We report here the effective electron mass and effective hole mass of 12 crystals that contain cadmium, each calculated with PBE in GPAW. Each structure had been relaxed with r2SCAN before the present calculations.

| crystal | electron mass (mₑ) | hole mass (mₑ) |
|---|---|---|
| Cd4H5F3 (P-43m) | 0.321 | 0.4 |
| Zn2Cd3HgTe6 (Cm) | 0.048 | 0.1 |
| Mg3ZnCd2Te6 (P31m) | 0.112 | 0.3 |
| Mg3Be3Cd2S8 (Cmm2) | 0.259 | 0.6 |
| ZnCd9Hg2S12 (Cm) | 0.107 | 0.3 |
| MgZn2CdO4 (Pm) | 0.175 | 0.6 |
| Zn2CdSnTe2Se2 (Cmm2) | 0.410 | 0.6 |
| Zn2CdHgS4 (Cm) | 0.115 | 0.3 |
| Mg2ZnCd3Te6 (C222) | 0.107 | 0.3 |
| MgBeCd2S4 (P3m1) | 0.212 | 0.5 |
| Cd4TeSe2S (Cm) | 0.064 | 0.2 |
| Mg3Zn2CdTe6 (P31m) | 0.113 | 0.3 |

A larger effective electron mass is, for most entries, accompanied by a larger effective hole mass. One departure from this trend involves Cd4H5F3 and MgZn2CdO4: although the effective electron mass of Cd4H5F3 is larger (0.321 mₑ versus 0.175 mₑ), its effective hole mass, 0.4 mₑ, is smaller than that of MgZn2CdO4, 0.6 mₑ. Zn2CdSnTe2Se2 shows the largest effective electron mass in the set, 0.410 mₑ, and Zn2Cd3HgTe6 the smallest, 0.048 mₑ.